Here I have collected density of states near the Fermi level and work function for 12 films that contain arsenic. All values were calculated with PBE, using GPAW. The crystal structures had been relaxed with PBEsol before these calculations.

```
crystal          crystal structure                     film  DOS within 0.2 eV of the Fermi level (states/eV per atom)  work function (eV)
LiCoAs(001)                 P4/nmm                   18.2 Å                                                       0.73                 2.9
Ru2AsP(100)                 Pmn2_1                    9.6 Å                                                       0.68                 4.9
AlGa2As3(001)                    –   8 Å, Ga at the surface                                                       0.44                 4.8
ZrCuSiAs(100)               P4/nmm                    7.3 Å                                                       0.51                 4.5
NbSiAs(100)                      –  10 Å, As at the surface                                                       0.40                 4.4
Nb2AsP(100)                   Imm2                   10.1 Å                                                       0.59                 4.5
BaPd2As2(100)               I4/mmm                    4.4 Å                                                       0.50                 3.4
CoCuSbAs(11-20)               P3m1                    3.8 Å                                                       0.66                 4.3
NbAs2(110)                  I4/mmm                   12.0 Å                                                       0.50                 4.3
BaCu2As2(101)               I4/mmm                   11.8 Å                                                       0.44                 4.4
LiSn2As2(11-20)                  –   8 Å, Sn at the surface                                                       0.28                 3.9
Pt2BiAs3(001)                    –  11 Å, Bi at the surface                                                       0.49                 3.8
```

Knowing the density of states near the Fermi level of a crystal here says little about its work function. Ru2AsP(100) has the largest work function here, at 4.9 eV, and LiCoAs(001) the smallest, at 2.9 eV.